Listed here are 11 elemental crystals with their heat capacity at 300 K, maximum zone-centre phonon frequency without LO shift and shear modulus, calculated with PBEsol in VASP.

| crystal | structure | isobaric heat capacity at 300 K (J/(K·mol of atoms)) | max. phonon at Γ, no LO shift (cm⁻¹) | shear modulus (GPa) |
|---|---|---|---|---|
| C | diamond | 6 | 1305.96 | 526 |
| P | R-3m | 22 | 343.96 | 67 |
| B | R-3m | 11 | 1182.71 | 204 |
| Ti | P6/mmm | 24 | 223.51 | 64 |
| Rh | P6_3/mmc | 25 | 253.02 | 154 |
| Au | P6_3/mmc | 26 | 148.29 | 27 |
| Ge | P4_32_12 | 23 | 283.43 | 48 |
| Lu | hcp | 26 | 125.49 | 35 |
| Ge | Cmcm | 23 | 304.18 | 38 |
| Nb | Fd-3m | 24 | 354.54 | 50 |
| Sr | hcp | 26 | 95.15 | 7 |

- There is a tendency for the maximum zone-centre phonon frequency without LO shift to increase with the shear modulus.
- The tendency does not hold for Ti and Ge (Cmcm). Although the shear modulus of Ti is higher (64 GPa against 38 GPa), its maximum zone-centre phonon frequency without LO shift is lower (223.51 cm⁻¹ against 304.18 cm⁻¹).
- Of all entries, C has the highest shear modulus (526 GPa). Sr has the lowest (7 GPa).